### Table: minimum optical phonon frequency and band gap, crystals that contain arsenic

The table lists minimum optical phonon frequency and band gap for 6 crystals that contain arsenic, all calculated with PBEsol in Quantum ESPRESSO.

| crystal | structure | min. optical phonon at Γ (cm⁻¹) | band gap (eV) |
|---|---|---|---|
| AgAsF4 | Pmn2_1 | -216.0 | 2.057 |
| Cu3As | ReO3 type | -108.1 | 0.679 |
| NaSnAs | P6_3mc | 33.4 | 0.207 |
| GaInAs2 | P3m1 | 43.0 | 0.000 |
| In5SbAs2P2 | I-4m2 | 35.8 | 0.000 |
| Ti2AsC | R-3m | 168.3 | 0.000 |

The minimum optical phonon frequency broadly runs against the band gap: a larger band gap usually comes with a lower minimum optical phonon frequency.

Measured band gaps are usually larger than those from PBEsol. Negative values in the phonon table stand for imaginary frequencies. These show that the structure is not stable in this form.